For 14 crystals that contain boron, I calculated the density and volume per atom with BEEF-vdW in VASP. The results are in the table below. I should add that the mean atomic mass comes from the formula, not from the calculations.

```
crystal              density (g/cm³)  volume per atom (Å³)  mean atomic mass (u)
GaBAsP (R3m)                     4.4                 17.51                  46.6
BSbAsP (R3m)                     5.1                 19.34                  59.6
BS (wurtzite)                    3.0                 11.91                  21.4
NiPd7B4 (Cm)                     9.2                 12.76                  70.6
InBSb2 (P3m1)                    5.7                 27.06                  92.3
Pd2B (Pnnm)                      9.4                 13.12                  74.5
InBAsP (R3m)                     5.0                 19.26                  57.9
Ni3PdB2 (Pm)                     8.1                 10.45                  50.7
Ni2B (antifluorite)              7.3                  9.69                  42.7
ZrB2 (P6/mmm)                    6.1                 10.28                  37.6
AlB2 (P6/mmm)                    3.2                  8.53                  16.2
BS (NiAs type)                   3.3                 10.88                  21.4
Zr2AlB6 (R-3m)                   5.2                  9.81                  30.5
Ni5Pd3B4 (Cm)                    8.4                 10.87                  54.7
```

The mean atomic mass and the volume per atom tend to rise together: crystals with a higher mean atomic mass mostly show a larger volume per atom. An exception can be seen in Ni2B, whose mean atomic mass (42.7 u) is higher than that of BS (wurtzite) (21.4 u), while its volume per atom (9.69 Å³) is smaller than that of BS (wurtzite) (11.91 Å³). The largest volume per atom belongs to InBSb2 (27.06 Å³), and the smallest volume per atom to AlB2 (8.53 Å³). Averaged over the 3 crystals that contain phosphorus, the volume per atom is 18.70 Å³. For the remaining crystals it is 12.31 Å³. Calculations of this kind do not show whether all of these crystals can actually be made, and some of them exist only on paper.